## Comparing crystals that contain silicon by maximum zone-centre phonon frequency without LO shift and basal-plane Drude plasma energy

For each of 16 crystals that contain silicon, the table gives the maximum zone-centre phonon frequency without LO shift and basal-plane Drude plasma energy, computed with PBEsol using the Quantum ESPRESSO code. Whether all of these crystals can be made is a question that calculations of this sort leave open. Some have never existed outside a computer.

```
crystal	max. phonon at Γ, no LO shift (cm⁻¹)	basal-plane Drude plasma energy (eV)
HfNi2Si2 (I4/mmm)	519.52	4.694
VSiGe (I4mm)	335.81	4.942
TaNbSi (P3m1)	423.83	5.281
CoPtSi2 (P4/mmm)	393.25	6.823
VMoSiC (P3m1)	655.22	3.798
Pd2Si (antifluorite)	326.63	7.242
CdIrSi3 (I4mm)	418.92	5.931
RuMoSiC (P3m1)	593.68	4.300
YAl2Si2 (P-3m1)	382.37	5.607
NiRuSi4 (P4/mmm)	390.65	5.427
YRh2Si2 (I4/mmm)	457.74	3.667
ZrFe2Si2 (I4/mmm)	468.04	3.707
HfCo2Si2 (I4/mmm)	537.83	3.752
CoNiSi4 (P4/mmm)	428.93	5.775
NbMoSi (P3m1)	418.43	6.093
WMoSiC (P3m1)	618.61	3.527
```

Of all the crystals here, Pd2Si has the highest basal-plane Drude plasma energy, at 7.242 eV, and WMoSiC the lowest basal-plane Drude plasma energy, at 3.527 eV. Where the maximum zone-centre phonon frequency without LO shift is higher, the basal-plane Drude plasma energy is usually lower. One pair that breaks the pattern is CdIrSi3 and VSiGe. Although CdIrSi3 has a higher maximum zone-centre phonon frequency without LO shift (418.92 cm⁻¹, compared with 335.81 cm⁻¹ for VSiGe), its basal-plane Drude plasma energy is higher (5.931 eV, compared with 4.942 eV). Another pair that goes against the trend is RuMoSiC and YRh2Si2. Although RuMoSiC has a higher maximum zone-centre phonon frequency without LO shift (593.68 cm⁻¹, against 457.74 cm⁻¹ for YRh2Si2), its basal-plane Drude plasma energy is higher: 4.300 eV as opposed to 3.667 eV. The 3 crystals that contain carbon have a mean basal-plane Drude plasma energy of 3.875 eV, against 5.303 eV for the rest.